### Band gap, ionisation energy and electron affinity for films that contain cadmium

We calculated the band gap, ionisation energy and electron affinity of 8 films that contain cadmium with RPBE, using GPAW 26.7.0, and the results are listed below. Before running these calculations, we relaxed all structures with PBE.

```
crystal          crystal structure    film  band gap (eV)  ionisation energy (eV)  electron affinity (eV)
CdF2(111)                 fluorite  15.8 Å            3.2                     8.1                   4.908
Zn2CdS3(100)                 I-4m2   5.9 Å            2.1                     5.8                   3.722
ZnCdO2(11-20)                 P3m1   6.9 Å            1.0                     5.7                   4.683
HgCdSe2(11-20)                P3m1   8.8 Å            1.2                     5.6                   4.426
ZnCdSe2(11-20)                 R3m  16.8 Å            1.3                     5.6                   4.293
MgCd2Te3(11-20)               P3m1   7.0 Å            1.9                     5.3                   3.482
Cd2AsCl(11-20)                P3m1   9.0 Å            0.9                     5.0                   4.148
CdSb4(001)                  P2_1/c   4.5 Å            0.5                     4.0                   3.424
```

- Among these crystals, CdF2(111) has the largest electron affinity (4.908 eV) and CdSb4(001) the smallest (3.424 eV).
- Crystals with a higher ionisation energy tend to have a larger electron affinity as well, though not in every case.
- The tendency does not hold for Zn2CdS3(100) and HgCdSe2(11-20). The ionisation energy of Zn2CdS3(100) is 5.8 eV and that of HgCdSe2(11-20) is 5.6 eV, but the electron affinity of Zn2CdS3(100) (3.722 eV) is smaller than that of HgCdSe2(11-20) (4.426 eV).